The table lists density and mean nearest-neighbour distance for 11 crystals of three elements, calculated with rev-vdW-DF2 in CP2K 2026.2. The mean atomic mass is not a result of the calculations, but follows directly from the chemical formula.

```
crystal	density (g/cm³)	mean atomic mass (u)	mean nearest-neighbour distance (Å)
Sr2TeS (P4/mmm)	4.248	84	3.1982
Cd2TeSe (P4mm)	6.457	108	2.7853
In2TeSe (P3m1)	5.402	109	2.7845
Pt3Te4Se2 (R3)	9.395	139	2.6594
SrAg2Si2 (I4/mmm)	5.866	72	2.6526
TaGaSe4 (P2/m)	6.595	94	2.5742
Nb3SeS5 (Cm)	4.794	58	2.5010
Re2Se3S (P3m1)	9.197	107	2.4918
Al4Sb3N (P-43m)	4.272	61	2.2688
GaInN2 (P-4m2)	6.368	53	2.0415
Re2N3F3 (C2)	7.786	59	1.8534
```

In mean nearest-neighbour distance, the table spans from Re2N3F3, at 1.8534 Å, up to Sr2TeS, at 3.1982 Å. As a rule, though not without exceptions, the mean nearest-neighbour distance is larger for crystals whose mean atomic mass is higher. The tendency does not hold for Pt3Te4Se2 and Sr2TeS. Although the mean atomic mass of Pt3Te4Se2 is higher (139 u compared with 84 u), its mean nearest-neighbour distance of 2.6594 Å is smaller than the 3.1982 Å of Sr2TeS. The same kind of deviation appears for Re2Se3S and SrAg2Si2. With 107 u, Re2Se3S has the higher mean atomic mass of the two (against 72 u for SrAg2Si2), and yet its mean nearest-neighbour distance of 2.4918 Å is smaller than the value of 2.6526 Å for SrAg2Si2. Although the mean atomic mass of Nb3SeS5 (58 u) is close to that of Re2N3F3 (59 u), the two differ noticeably in mean nearest-neighbour distance, with 2.5010 Å against 1.8534 Å.